# Computed values of density of states near the Fermi level, Fermi velocity and volume per atom for crystals of two elements

Calculations with PBE in VASP 6.6.1 were carried out for 9 crystals of two elements, and the resulting density of states near the Fermi level, Fermi velocity and volume per atom are tabulated below.

| crystal | structure | DOS within 0.2 eV of the Fermi level (states/eV per atom) | mean Fermi velocity (×10⁵ m/s) | volume per atom (Å³) |
|---|---|---|---|---|
| Ag2Hg | I4/mmm | 0.287 | 11.87 | 19.508 |
| FeCo3 | C2/m | 0.920 | 3.07 | 11.105 |
| Ta3Nb | Fm-3m | 1.413 | 5.46 | 18.236 |
| AlCu | Cmmm | 0.273 | 8.82 | 13.930 |
| NiRu | P-3m1 | 1.507 | 2.67 | 12.558 |
| Cu3Ru | Pmmm | 0.710 | 4.06 | 12.595 |
| NiSi | zinc blende | 0.492 | 8.32 | 17.063 |
| TiNb | R-3m | 1.634 | 3.92 | 17.985 |
| CaN2 | I4/mmm | 0.457 | 5.34 | 13.048 |

A tendency can be seen in the table: where the volume per atom is larger, the Fermi velocity is usually higher too. An exception to this is found in Ta3Nb and AlCu. The volume per atom of Ta3Nb is larger (18.236 Å³ against 13.930 Å³), yet its Fermi velocity is lower, at 5.46 ×10⁵ m/s compared with 8.82 ×10⁵ m/s. The volume per atom ranges from 11.105 Å³ for FeCo3 to 19.508 Å³ for Ag2Hg. The volumes from PBE are, as a rule, slightly larger than the measured values, which makes the densities slightly too low.